Crystals that contain chromium compared by formation energy, density and volume per atom

Collected below are 9 crystals that contain chromium and their formation energy, density and volume per atom, each value the result of a PBE calculation in the unnamed code.

| crystal | structure | formation energy (eV/atom) | density (g/cm³) | volume per atom (Å³) |
|---|---|---|---|---|
| ZrCrSiN3 | P3m1 | -0.692 | 6.123 | 9.6 |
| TiVCr4C4 | C2/m | -0.315 | 6.038 | 9.8 |
| Mn3Cr3O8 | R-3m | -1.743 | 4.809 | 11.1 |
| Ta2CrWN2 | P4mm | -0.738 | 14.585 | 11.9 |
| CrMoO6 | Cmmm | -1.545 | 3.596 | 14.1 |
| CaCrO4 | I4_1/amd | -2.405 | 3.057 | 14.1 |
| Cr3MoO12 | P4 | -1.590 | 3.179 | 14.5 |
| Cs4CrPtF12 | R-3m | -2.481 | 4.251 | 21.8 |
| Eu2MnCrBi4 | Imm2 | -0.322 | 9.219 | 28.1 |

Where the density is higher, the formation energy is mostly higher too. Not every pair fits. With a density of 14.585 g/cm³, Ta2CrWN2 is ahead of TiVCr4C4 at 6.038 g/cm³, but its formation energy of -0.738 eV/atom is lower than the -0.315 eV/atom of TiVCr4C4. A further case is Mn3Cr3O8 set beside CrMoO6. Here the higher density belongs to Mn3Cr3O8, 4.809 g/cm³ against 3.596 g/cm³, yet Mn3Cr3O8 comes out with a formation energy of -1.743 eV/atom, which is lower than the -1.545 eV/atom of CrMoO6. For density, the 4 crystals that contain oxygen average 3.660 g/cm³, against 8.043 g/cm³ for the others.